## Static permittivity, transverse speed of sound and electronic permittivity of crystals that contain sodium

The table below lists the static permittivity, transverse speed of sound and electronic permittivity of 12 crystals that contain sodium, calculated with PBE in VASP 6.6.1.

| crystal | structure | static relative permittivity | transverse speed of sound (km/s) | electronic relative permittivity |
|---|---|---|---|---|
| KNaNbSbO6 | F-43m | 37.09 | 4.8 | 4.75 |
| Na2LiAlF6 | Fm-3m | 26.91 | 3.4 | 1.94 |
| BaNa2MgN2O8 | P-3 | 12.17 | 3.3 | 2.95 |
| Na8SO3 | Pm-3m | 8.79 | 3.2 | 3.44 |
| Na8S3O | Pm-3m | 8.72 | 2.9 | 3.52 |
| NaLiN2O6 | R-3 | 6.82 | 2.8 | 2.40 |
| Na2HCl | R-3m | 10.13 | 2.6 | 2.76 |
| Na4BrCl3 | I4/mmm | 6.97 | 2.4 | 2.57 |
| Na2BiSbO6 | R3 | 9.48 | 2.3 | 3.96 |
| Na6SbPS8 | P-4 | 11.62 | 2.1 | 4.38 |
| NaCu3SO | R3m | 7.83 | 1.1 | 5.19 |
| Na3LiI4 | P-43m | 4.59 | 0.9 | 2.71 |

The transverse speed of sound and the static permittivity show a broad tendency to go together. Crystals with a higher transverse speed of sound mostly also have a higher static permittivity. Against this tendency, Na8S3O has a higher transverse speed of sound than Na6SbPS8 (2.9 km/s and 2.1 km/s) but a lower static permittivity (8.72 and 11.62). The highest transverse speed of sound in the table belongs to KNaNbSbO6 (4.8 km/s), whereas the lowest transverse speed of sound is found for Na3LiI4 (0.9 km/s).